My calculations with HSE06+D3 in VASP 6.6.1 gave the mean nearest-neighbour distance and minimum direct gap of the 10 crystals of space group P2_1/c that contain nitrogen shown in the table. Whether all of these crystals can be made is not something calculations of this kind can show, and some are known only on paper.

| crystal | mean nearest-neighbour distance (Å) | minimum direct gap (eV) |
|---|---|---|
| H2C4SN | 1.2626 | 3.872 |
| H3C4S3N | 1.3474 | 1.469 |
| H2C4NO | 1.2173 | 4.162 |
| TeH4CN2 | 1.1883 | 4.258 |
| H4CN2O | 1.0916 | 6.357 |
| H2C5S2N2 | 1.3023 | 2.506 |
| H2SeC4N | 1.2806 | 3.722 |
| H4SeCN2 | 1.1605 | 4.902 |
| H4CSN2 | 1.1412 | 5.644 |
| H7C11N | 1.1559 | 2.920 |

Of all the crystals in the table, H4CN2O has the largest minimum direct gap (6.357 eV) and H3C4S3N the smallest (1.469 eV). There is a rough trend in the table. The crystals with a larger minimum direct gap usually have a smaller mean nearest-neighbour distance. For H2C4NO and H7C11N, the relation is reversed. The minimum direct gap of H2C4NO is larger (4.162 eV against 2.920 eV), but its mean nearest-neighbour distance is larger (1.2173 Å against 1.1559 Å).